Computed mean nearest-neighbour distance and density for crystals that contain germanium

The table lists the calculated mean nearest-neighbour distance and density of 17 crystals that contain germanium, obtained at the LDA level with VASP 6.6.1. The average atomic mass came from the formula alone, not from the calculations.

```
crystal             mean nearest-neighbour distance (Å)  density (g/cm³)  mean atomic mass (u)
GeSnTe2 (P4/mmm)                                   3.04             6.60                 111.6
GeSb (P4/mmm)                                      2.87             6.72                  97.2
GeSe (rock salt)                                   2.77             5.95                  75.8
HfTiSiGe (Pm)                                      2.54             8.56                  81.8
TiGe (P6_3/mmc)                                    2.48             4.94                  60.2
Ge9Pb (Imm2)                                       2.47             5.92                  86.1
MnCo2Ge (Heusler)                                  2.43             9.24                  61.4
NiGe (P6/mmm)                                      2.41             8.12                  65.7
NiPdGe2 (Pmn2_1)                                   2.39             9.06                  77.6
Si14GePb (P-42m)                                   2.37             3.35                  42.1
CoPd3Si3Ge (Pm)                                    2.35             8.03                  66.9
GeP (R-3m)                                         2.34             4.15                  51.8
Si5Ge4Sn3C4 (P3m1)                                 2.15             5.04                  52.2
Si2GeC (P3m1)                                      2.03             3.93                  35.2
Si3GeSnC3 (P3m1)                                   1.98             4.72                  39.0
GeSiC2 (P3m1)                                      1.90             4.74                  31.2
ZnGeN2 (Ima2)                                      1.84             5.27                  41.5
```

At one end of the range was GeSnTe2, with a mean nearest-neighbour distance of 3.04 Å. At the other was ZnGeN2, with 1.84 Å. Broadly, the crystals with the higher mean atomic masses were also those with the larger mean nearest-neighbour distances. The tendency did not hold for NiPdGe2 and TiGe. Although NiPdGe2 had the higher mean atomic mass, 77.6 u against 60.2 u, its mean nearest-neighbour distance was smaller (2.39 Å against 2.48 Å).